Using CP2K 2026.2 with LDA, we calculated the density of states near the Fermi level and work function of 10 films that contain silver, and the results are collected in the table. Relaxation of the structures had been done with r2SCAN ahead of these runs.

| crystal | crystal structure | film | DOS within 0.2 eV of the Fermi level (states/eV per atom) | work function (eV) |
|---|---|---|---|---|
| Ag3O4(010) | P2_1/c | 9.2 Å | 0.6 | 6.487 |
| Cu2Ag(10-10) | P-3m1 | 11.7 Å | 0.3 | 4.920 |
| Ni3Ag2Sn2(010) | Cm | 10.0 Å | 0.7 | 4.772 |
| Al3CuAg(11-20) | P3m1 | 8.4 Å | 0.3 | 4.609 |
| Ti2Ag2SiGe(100) | Pmn2_1 | 5.7 Å | 0.8 | 4.566 |
| MgAg3(111) | Cu3Au type | 7.1 Å | 0.5 | 4.558 |
| AlCuAg(100) | Imm2 | 9.1 Å | 0.4 | 4.549 |
| CuAgSn(001) | I4/mmm | 6.3 Å | 0.2 | 4.455 |
| ZrAg(110) | P4/nmm | 4.9 Å | 1.1 | 4.354 |
| ScAgGe(10-10) | P-62m | 13.8 Å | 0.4 | 4.018 |

Values of work function range from 4.018 eV for ScAgGe(10-10) up to 6.487 eV for Ag3O4(010). Between work function and density of states near the Fermi level, the table shows no evident link. Close in work function, at 4.609 eV and 4.566 eV, the crystals Al3CuAg(11-20) and Ti2Ag2SiGe(100) still differ markedly in density of states near the Fermi level, with 0.3 states/eV per atom and 0.8 states/eV per atom.